SevenNet-0 calculations in SevenNet give the elastic constant C33, Debye temperature and elastic constant C44 shown below for 13 crystals of space group I4/mcm.

| crystal | C33 (GPa) | elastic Debye temperature (K) | C44 (GPa) |
|---|---|---|---|
| Cs3MgBr5 | 14 | 97.84 | 4.84 |
| Na2Zn | 40 | 206.20 | 7.78 |
| KBa4P3O | 49 | 188.00 | 9.68 |
| KBa4Sb3O | 34 | 138.06 | 11.08 |
| KBa4Bi3O | 32 | 140.46 | 12.12 |
| SrS2 | 62 | 238.79 | 14.56 |
| Th2Al | 93 | 143.41 | 16.85 |
| In2Co | 69 | 187.78 | 17.21 |
| Ba3HfO5 | 105 | 249.54 | 26.13 |
| CoMo2 | 267 | 271.78 | 34.96 |
| Ta2Co | 309 | 217.31 | 38.03 |
| Ir3Ge | 355 | 228.74 | 53.64 |
| V2Co | 305 | 361.17 | 57.42 |

Of all entries, V2Co has the highest Debye temperature, at 361.17 K, and Cs3MgBr5 the lowest, at 97.84 K. Crystals whose elastic constant C33 is higher tend to have a higher Debye temperature as well. Compared with Na2Zn, Th2Al has a higher elastic constant C33 (93 GPa, 40 GPa) and still a lower Debye temperature (143.41 K, 206.20 K). Compared with Ba3HfO5, Ta2Co too has a higher elastic constant C33 (309 GPa to 105 GPa) and yet a lower Debye temperature (217.31 K to 249.54 K).